### Table of density and volume per atom for crystals of space group P-6m2 that contain scandium

The unnamed code was used to calculate the density and volume per atom of 7 crystals of space group P-6m2 that contain scandium with PBE, and the results were entered in the table.

\begin{tabular}{lrr}
\hline
crystal & density (g/cm³) & volume per atom (Å³) \\
\hline
ScAl3 & 1.724 & 30.31 \\
ScSn3Se & 5.997 & 26.59 \\
ScAlTlAs3 & 5.916 & 23.44 \\
ScGaTeSe2 & 5.193 & 25.59 \\
Sc2B5F & 2.509 & 13.48 \\
Sc2SiF2 & 3.388 & 15.29 \\
Sc & 3.029 & 24.65 \\
\hline
\end{tabular}

No crystal in the table exceeded ScAl3 in volume per atom, which came to 30.31 Å³, and none fell below Sc2B5F, at 13.48 Å³. Sorting the crystals by volume per atom left their values of density without any clear pattern. For the densities, the mean atomic mass (in u) was divided by the volume per atom (in Å³), and the result was multiplied by 1.6605 to convert it to g/cm³.